### Transverse speed of sound, shear modulus and Poisson's ratio of crystals that contain zinc

The table below lists the transverse speed of sound, shear modulus and Poisson's ratio of 13 crystals that contain zinc, all calculated with PET-MAD-S 1.6 in UPET 0.3.1.

```
crystal              transverse speed of sound (km/s)  shear modulus (GPa)  Poisson's ratio
Zn3Be2Te3SeS (Pm)                                 2.4                 29.2           0.2786
TiZnCu2Se2S2 (Fmm2)                               2.1                 19.9           0.3777
Zn10TeSe8S (Cm)                                   2.4                 29.7           0.2878
HgZnTe2 (R3m)                                     1.6                 17.5           0.3194
ZnPt3 (Cu3Au type)                                1.9                 68.2           0.3538
ZnGaAgSe3 (Cm)                                    1.9                 20.5           0.3350
LiZn5 (P-62m)                                     2.5                 42.1           0.2429
Mg2Zn3SeS4 (R3m)                                  2.7                 26.1           0.3220
Zn6Be4Te6Se3S (Pm)                                2.3                 27.2           0.2876
CsLaZnTe3 (Cmcm)                                  1.3                  8.1           0.2921
ZrZnCu2Se3S (P1)                                  1.8                 17.0           0.3834
Zn8Te5Se2S (Pm)                                   2.2                 25.7           0.2885
ZnGeN2 (R-3m)                                     3.8                102.4           0.2971
```

Looking at the transverse speed of sound, the extremes are ZnGeN2 at 3.8 km/s and CsLaZnTe3 at 1.3 km/s. There is a general tendency for the shear modulus to be higher where the transverse speed of sound is higher, with some exceptions. This does not hold for Mg2Zn3SeS4 and ZnPt3: the transverse speed of sound of Mg2Zn3SeS4 is higher (2.7 km/s compared with 1.9 km/s), but its shear modulus is lower, 26.1 GPa against 68.2 GPa.